For 12 crystals of space group Cmcm, the density, Debye temperature, Young's modulus and volume per atom were calculated with SevenNet-0, using SevenNet. The results are collected in the table that follows.

| crystal | density (g/cm³) | elastic Debye temperature (K) | Young's modulus (GPa) | volume per atom (Å³) |
|---|---|---|---|---|
| MgGe2O5 | 4.7 | 576.55 | 183.09 | 11.0 |
| NaLiH4Cl2O2 | 1.7 | 342.76 | 26.36 | 13.1 |
| NbCrO4 | 4.3 | 383.91 | 85.85 | 13.3 |
| Ca4BiSbO | 4.5 | 234.88 | 52.14 | 26.6 |
| TiAl2O5 | 3.6 | 738.31 | 220.49 | 10.5 |
| GdCN2F | 5.7 | 369.18 | 99.60 | 12.5 |
| CdAl2O4 | 5.6 | 516.01 | 163.88 | 9.8 |
| MgZr2O5 | 4.3 | 496.39 | 145.00 | 13.9 |
| Ni2W | 13.4 | 305.69 | 165.37 | 12.4 |
| ZrHfAl6 | 5.2 | 306.34 | 79.03 | 17.3 |
| Al2SnO5 | 4.6 | 589.06 | 190.50 | 11.3 |
| BaSO4 | 3.7 | 262.32 | 40.98 | 17.6 |

Where the volume per atom is larger, the Debye temperature is generally lower. The tendency does not hold everywhere. For MgZr2O5, the volume per atom is 13.9 Å³, above the 12.4 Å³ of Ni2W, but the Debye temperature of MgZr2O5, 496.39 K, is higher than that of Ni2W, 305.69 K. Those 4 crystals that contain aluminium average 537.43 K in Debye temperature, while the remaining ones average 371.46 K.